## Calculated surface energy and band gap for films that contain sulfur

Below are the surface energy and band gap of 19 films that contain sulfur. Each value was computed with PBEsol in VASP.

```
crystal           crystal structure    film  surface energy (J/m²)  band gap (eV)
ZnS(110)                zinc blende   3.8 Å                   0.42          2.842
Mg3Te2S(11-20)                 P3m1   4.4 Å                   0.30          2.656
K2S(111)               antifluorite   8.5 Å                   0.19          2.125
La2S2O(010)                    Pnma   6.1 Å                   0.91          2.015
ZrSO(001)                     P2_13  11.4 Å                   1.55          1.917
Bi2SO2(101)                  I4/mmm  10.9 Å                   0.44          1.641
Zn5TeSe3S(010)                 Imm2   8.0 Å                   0.38          1.517
GaAgSeS(010)                     Cc   8.2 Å                   0.38          1.488
LiGaS2(10-10)                 P-3m1  12.2 Å                   0.50          1.384
GaCu2BS4(100)                   I-4  10.2 Å                   1.10          0.957
AgBiS2(11-20)                  R-3m   6.2 Å                   0.39          0.703
SnSeS(110)                     Imma   8.0 Å                   0.33          0.671
GePbSeS(010)                 Pmn2_1  11.5 Å                   0.15          0.615
Pb4Se3S(110)                 P4/mmm  15.1 Å                   0.26          0.589
Li2LuBiS4(010)                 C2/m   5.8 Å                   0.96          0.584
Pb2TeS(110)                  P4/mmm   9.4 Å                   0.23          0.152
Cs2Pt3Se2S2(110)               Fmm2  11.2 Å                   0.82          0.000
TiNbS4(010)                    Cmmm   8.4 Å                   0.37          0.000
PtReTe2S2(110)                 Imm2  10.2 Å                   0.44          0.000
```

Sorted by surface energy, the crystals show no systematic order in band gap. The 3 crystals that contain oxygen have a mean surface energy of 0.97 J/m². For the others the mean is 0.45 J/m². The surface energy is highest for ZrSO(001) (1.55 J/m²) and lowest for GePbSeS(010) (0.15 J/m²).